We calculate the minimum direct gaps of 18 crystals that contain zinc with HSE06@PBE in GPAW and collect the values in the table below. Before these calculations, r2SCAN relaxes the crystal structures. The formula alone fixes the mean atomic mass, so it is not a calculated result.

```json
[
  {"crystal": "Zn5HgTe6", "structure": "Pm", "minimum direct gap (eV)": 1.56, "mean atomic mass (u)": 107.76},
  {"crystal": "Y4MgZnS8", "structure": "F-43m", "minimum direct gap (eV)": 2.20, "mean atomic mass (u)": 50.13},
  {"crystal": "Zn2Pb3Se2S3", "structure": "Cm", "minimum direct gap (eV)": 1.94, "mean atomic mass (u)": 100.65},
  {"crystal": "ZnF2", "structure": "fluorite", "minimum direct gap (eV)": 6.81, "mean atomic mass (u)": 34.46},
  {"crystal": "Zn7HgTe7Se", "structure": "Pm", "minimum direct gap (eV)": 1.31, "mean atomic mass (u)": 101.90},
  {"crystal": "Zn2SnTe2Se", "structure": "Cm", "minimum direct gap (eV)": 1.12, "mean atomic mass (u)": 97.27},
  {"crystal": "Zn3CdTe2S2", "structure": "Cmm2", "minimum direct gap (eV)": 1.50, "mean atomic mass (u)": 78.48},
  {"crystal": "ZnPbS2", "structure": "R3m", "minimum direct gap (eV)": 2.34, "mean atomic mass (u)": 84.17},
  {"crystal": "CaZn2O3", "structure": "I-4m2", "minimum direct gap (eV)": 3.24, "mean atomic mass (u)": 36.47},
  {"crystal": "MgZn3F8", "structure": "Immm", "minimum direct gap (eV)": 6.86, "mean atomic mass (u)": 31.04},
  {"crystal": "MgZn2Hg2S5", "structure": "Imm2", "minimum direct gap (eV)": 2.02, "mean atomic mass (u)": 71.65},
  {"crystal": "NaZnF3", "structure": "Pnma", "minimum direct gap (eV)": 6.38, "mean atomic mass (u)": 29.07},
  {"crystal": "Zn5HgTe6", "structure": "P3m1", "minimum direct gap (eV)": 1.22, "mean atomic mass (u)": 107.76},
  {"crystal": "RbZn2BCl2O3", "structure": "R32", "minimum direct gap (eV)": 6.10, "mean atomic mass (u)": 38.44},
  {"crystal": "ZnAu2SiS4", "structure": "I-42m", "minimum direct gap (eV)": 1.29, "mean atomic mass (u)": 76.96},
  {"crystal": "MgZnO2", "structure": "I4_1/amd", "minimum direct gap (eV)": 4.77, "mean atomic mass (u)": 30.42},
  {"crystal": "Mg2ZnCd3Te6", "structure": "C222", "minimum direct gap (eV)": 1.99, "mean atomic mass (u)": 101.40},
  {"crystal": "Zn2SnO4", "structure": "Imma", "minimum direct gap (eV)": 2.81, "mean atomic mass (u)": 44.78}
]
```

The minimum direct gap ranges from 1.12 eV for Zn2SnTe2Se to 6.86 eV for MgZn3F8. A higher mean atomic mass tends to go with a smaller minimum direct gap. Mg2ZnCd3Te6 breaks the pattern relative to ZnAu2SiS4. Its mean atomic mass is higher (101.40 u against 76.96 u), and still its minimum direct gap is larger (1.99 eV against 1.29 eV).